The table lists band gaps for 7 crystals of space group P3m1, calculated with r2SCANh in VASP. All crystal structures had been relaxed with PBE+D3(BJ) before these calculations. Unlike the other columns, the mean atomic mass is fixed by the formula alone.

| crystal | band gap (eV) | mean atomic mass (u) |
|---|---|---|
| GdAlO3 | 3.95 | 46.45 |
| AlBiO3 | 2.25 | 56.79 |
| Zn2PI | 1.79 | 72.16 |
| GaIn3Se2S2 | 1.61 | 79.53 |
| Zn2AsI | 1.26 | 83.15 |
| In4Se3S | 1.26 | 91.03 |
| Zn2SbI | 0.29 | 94.86 |

Crystals with a higher mean atomic mass tend to have a smaller band gap. In the series Zn2PI 1.79 eV, Zn2AsI 1.26 eV, Zn2SbI 0.29 eV, where one element moves down its group, the band gap falls at each step.

GdAlO3 has the largest band gap in the table (3.95 eV), and Zn2SbI has the smallest band gap (0.29 eV). Crystals that contain zinc (3 in the table) average 1.11 eV in band gap, while the others average 2.27 eV.